For 13 carbon-doped crystals I computed the distance to the site's neighbours, substitution energy and change in volume per atom using SevenNet-0 as implemented in SevenNet 0.13.0. The values are collected below.

\begin{tabular}{lrrrrr}
\hline
crystal & crystal structure & defect & mean distance to neighbours (Å) & substitution energy (eV) & change in volume (\%) \\
\hline
Li3N & P6/mmm & C-doped, cell of 32 atoms & 2.1349 & 3.5 & 3.07 \\
NbH2 & fluorite & C-doped, cell of 24 atoms & 1.9617 & 1.0 & 2.86 \\
PbO2 & P4\_2/mnm & C-doped, cell of 24 atoms & 2.2796 & 6.1 & 1.41 \\
Si3Ge3N8 & Cc & C-doped, cell of 28 atoms & 1.8179 & 2.9 & 1.17 \\
Ge2SiN4 & P2\_1/m & C-doped, cell of 28 atoms & 1.8133 & 2.7 & 1.12 \\
Sc3HfN4 & Pm-3m & C-doped, cell of 32 atoms & 2.2611 & 2.3 & 0.95 \\
YSc2N3 & P-3m1 & C-doped, cell of 24 atoms & 2.2969 & 3.1 & 0.94 \\
ScIn3N4 & P-43m & C-doped, cell of 32 atoms & 2.1992 & 2.7 & 0.79 \\
Sc4AlN5 & R-3m & C-doped, cell of 40 atoms & 2.2452 & 3.6 & 0.74 \\
BN & wurtzite & C-doped, cell of 36 atoms & 1.5397 & 3.7 & 0.07 \\
TaNb3N4 & P-6m2 & C-doped, cell of 32 atoms & 2.1869 & 0.4 & -0.13 \\
GaInSbAs & R3m & C-doped, cell of 28 atoms & 2.1116 & 3.1 & -3.76 \\
SiGe2Sn & P-4m2 & C-doped, cell of 32 atoms & 2.1137 & 1.9 & -3.81 \\
\hline
\end{tabular}

There is no clear tendency linking the substitution energy to the change in volume per atom among these crystals. The substitution energy ranges from 0.4 eV for C-doped TaNb3N4 to 6.1 eV for C-doped PbO2.

For the defect energies I assume neutral defects and atoms exchanged with the pure elements.